For 10 crystals that contain aluminium, the maximum zone-centre phonon frequency without LO shift, band gap and formation energy given below were obtained from revPBE+D3(BJ) calculations carried out in CP2K 2026.2. Of the quantities in the table, the mean atomic mass alone is fixed by the formula and is not a calculated result. The band gaps obtained here with revPBE+D3(BJ) are expected to be smaller than measured ones, as is usual for this method.

\begin{tabular}{lrrrrr}
\hline
crystal & structure & max. phonon at Γ, no LO shift (cm⁻¹) & band gap (eV) & mean atomic mass (u) & formation energy (eV/atom) \\
\hline
Al3As2P & P3m1 & 449.4 & 1.46 & 43.6 & -0.437 \\
Al3In2As3P2 & Imm2 & 424.0 & 1.43 & 59.7 & -0.305 \\
Al2AsP & R3m & 440.2 & 1.41 & 40.0 & -0.453 \\
Al3B2As3P2 & Imm2 & 652.6 & 0.37 & 38.9 & -0.123 \\
AlInSbAs & Pm & 348.5 & 0.24 & 84.6 & -0.108 \\
Al2SbP & R-3m & 334.3 & 0.00 & 51.7 & -0.172 \\
AlInBiAs & Pm & 332.0 & 0.00 & 106.4 & -0.002 \\
AlGaIn2Se6 & P-6m2 & 363.0 & 0.00 & 80.0 & -0.470 \\
Al2AsP & R-3m & 353.0 & 0.00 & 40.0 & -0.317 \\
Al2BiP & R-3m & 317.3 & 0.00 & 73.5 & -0.097 \\
\hline
\end{tabular}

A larger band gap is, for most entries, accompanied by a higher maximum zone-centre phonon frequency without LO shift. The trend does not hold for Al3In2As3P2 and Al3B2As3P2. Although the band gap of Al3In2As3P2, 1.43 eV, is larger than that of Al3B2As3P2, 0.37 eV, the maximum zone-centre phonon frequency without LO shift of Al3In2As3P2 (424.0 cm⁻¹) is lower than that of Al3B2As3P2 (652.6 cm⁻¹). Al3B2As3P2 and Al2BiP mark the two ends of the maximum zone-centre phonon frequency without LO shift range, at 652.6 cm⁻¹ and 317.3 cm⁻¹ respectively.